### Volume per atom and formation energy for crystals that contain aluminium

We calculated the volume per atom and formation energy of 14 crystals that contain aluminium with PET-OMAD-S+D3(BJ), using UPET 0.3.1, and the results are listed below. The mean atomic mass column is not computed by the method. It is fixed by the formula of each crystal.

| crystal | structure | volume per atom (Å³) | formation energy (eV/atom) | mean atomic mass (u) |
|---|---|---|---|---|
| Al3InAs2P2 | Fmm2 | 22.14 | −0.36 | 51 |
| InAlSb2 | P-4m2 | 30.59 | 0.00 | 96 |
| CaAl2S4 | spinel | 20.12 | −1.42 | 32 |
| AlIn5N6 | P3m1 | 14.39 | −0.26 | 57 |
| AlInAsP | I2_12_12_1 | 23.31 | −0.29 | 62 |
| Sc3Al3In2N8 | C2/m | 10.29 | −1.25 | 35 |
| CaMgAlAgS4 | I-4 | 22.53 | −1.27 | 41 |
| AlB7N8 | Amm2 | 9.50 | −1.17 | 13 |
| AlGa2N3 | P3m1 | 10.89 | −0.97 | 35 |
| AlB3Sb2As2 | Cmm2 | 17.61 | 0.30 | 57 |
| ScAl3B4N8 | Pm | 8.55 | −1.15 | 18 |
| Al2Ga3InN6 | Cm | 11.50 | −0.83 | 38 |
| Al2InAs3 | P3m1 | 23.86 | −0.26 | 66 |
| InAlN2 | P-6m2 | 12.33 | −0.47 | 42 |

AlB3Sb2As2 comes out on top in formation energy, at 0.30 eV/atom, while CaAl2S4 sits at the bottom with −1.42 eV/atom. Crystals with a higher formation energy tend to have a higher mean atomic mass as well, though not in every case. Compare ScAl3B4N8 with CaMgAlAgS4: ScAl3B4N8 has a higher formation energy (−1.15 eV/atom versus −1.27 eV/atom), and still its mean atomic mass of 18 u is lower than the 41 u of CaMgAlAgS4. AlB3Sb2As2 is also an exception when compared with Al2InAs3. Its formation energy is higher, 0.30 eV/atom compared with −0.26 eV/atom, while its mean atomic mass is lower, 57 u compared with 66 u. Crystals that contain arsenic (4 of them) have a mean formation energy of −0.15 eV/atom, whereas the other crystals average −0.88 eV/atom.